Below are the formation energy, density and band gap of 10 crystals that contain caesium. They come from PBE+D4 calculations in CP2K.

| crystal | formation energy (eV/atom) | density (g/cm³) | band gap (eV) |
|---|---|---|---|
| Cs2KAgF6 (Fm-3m) | −2.125 | 4.284 | 0.0 |
| Cs2NaAgF6 (Fm-3m) | −2.121 | 4.667 | 0.0 |
| Cs2RbAgF6 (Fm-3m) | −2.102 | 4.393 | 0.0 |
| Cs2Rb2BrCl3 (P4mm) | −2.032 | 3.669 | 4.6 |
| Cs3Sb2Cl9 (P-3m1) | −1.568 | 3.365 | 2.3 |
| Cs2CaH2Cl2 (P4/mmm) | −1.357 | 2.771 | 3.8 |
| CsAgO (I4/mmm) | −0.719 | 5.144 | 1.5 |
| CsLaAl2As2 (Pm) | −0.409 | 3.876 | 0.3 |
| Cs3RbH4 (Pm-3m) | −0.273 | 3.327 | 1.8 |
| CsRb3H4 (Pm-3m) | −0.250 | 2.913 | 2.5 |

In most cases, a higher density goes with a smaller band gap. Compare CsAgO with Cs2KAgF6. The density of CsAgO is higher, at 5.144 g/cm³ against 4.284 g/cm³. But its band gap is larger, at 1.5 eV against 0.0 eV. The mean density is 4.622 g/cm³ among the 4 crystals that contain silver and 3.320 g/cm³ among the remaining ones.